**A table of minimum direct gaps for crystals that contain hafnium**

For this exercise we take 14 crystals that contain hafnium and tabulate their minimum direct gaps, values that were calculated with PBEsol+U using SIESTA. The calculations were done on structures relaxed beforehand with a separate method, r2SCAN. Note that the column for the mean atomic mass comes from the formula alone and not from the calculations.

```
crystal,structure,minimum direct gap (eV),mean atomic mass (u)
HfSiO4,P2_1/c,3.01,45.10
Hf2TiGeO8,Cm,3.25,50.46
Sr3HfSn2O9,P4/mmm,2.11,54.85
HfTiSn2O6,Amm2,2.10,55.98
HfTiSn2O6,I4mm,2.34,55.98
Sr2HfSnO6,Fm-3m,3.89,56.84
Hf3TiO8,P-43m,3.91,59.28
Ba3HfSn2O9,Cmmm,2.17,64.79
Hf3SnO8,P-43m,4.04,65.18
BaSrHf2O6,P4/mmm,3.61,67.79
Mg4HfTiSe8,P222_1,0.89,68.24
CaHf2PbO6,P4/mmm,2.97,70.03
HfTiPb2O6,I4mm,2.69,73.68
Hf2N2O,I4/mmm,2.12,80.20
```

The minimum direct gap ranges from 0.89 eV for Mg4HfTiSe8 up to 4.04 eV for Hf3SnO8. No clear connection between the minimum direct gap and the mean atomic mass can be read from these values. Although the minimum direct gap of Sr3HfSn2O9 (2.11 eV) is close to that of Hf2N2O (2.12 eV), the two crystals differ clearly in mean atomic mass, with 54.85 u and 80.20 u.